# Log entry: elastic constant C13, elastic constant C11 and Poisson's ratio of crystals that contain selenium

I calculated the elastic constant C13, elastic constant C11 and Poisson's ratio of 16 crystals that contain selenium with PET-MAD-S 1.6+D3(BJ) in UPET, and the table below lists the results.

\begin{tabular}{lrrrr}
\hline
crystal & structure & C13 (GPa) & C11 (GPa) & Poisson's ratio \\
\hline
KNaSe & P4/nmm & 13 & 37.47 & 0.287 \\
Cd2TeSe & P3m1 & 32 & 57.78 & 0.412 \\
BiSb3Te5Se & R3m & 21 & 65.37 & 0.249 \\
AlCd2AgSe4 & I-42m & 48 & 68.49 & 0.365 \\
Hg3SeS2 & P3m1 & 40 & 70.47 & 0.395 \\
GaAgSe2 & I-42d & 48 & 74.56 & 0.368 \\
Cd3Hg2Se2S3 & R3m & 42 & 78.44 & 0.392 \\
Al2TeSe & R3m & 9 & 81.15 & 0.232 \\
Cd3Hg2SeS4 & I-4m2 & 54 & 81.42 & 0.394 \\
Al8Te2Se3S3 & P3m1 & 11 & 94.91 & 0.297 \\
Mg2Zn3SeS4 & R3m & 42 & 104.58 & 0.327 \\
Ga2SeS & P-6m2 & 10 & 109.12 & 0.251 \\
Sn3Se4S2 & R3 & 15 & 112.85 & 0.274 \\
Y4As2Se3 & P-6m2 & 25 & 114.71 & 0.317 \\
Sn4Se3S5 & P3m1 & 13 & 118.95 & 0.261 \\
La2SeCl2F2 & R-3m & 21 & 127.29 & 0.275 \\
\hline
\end{tabular}

Cd3Hg2SeS4 has the highest elastic constant C13 in the table (54 GPa), and Al2TeSe has the lowest elastic constant C13 (9 GPa). Crystals with a higher Poisson's ratio mostly have a higher elastic constant C13 as well, though not in every case.

One exception is Cd2TeSe: its Poisson's ratio is higher than that of AlCd2AgSe4 (0.412 against 0.365), yet its elastic constant C13 is lower (32 GPa against 48 GPa). I split the table: the 4 crystals that contain cadmium average 44 GPa in elastic constant C13, the remaining ones 22 GPa.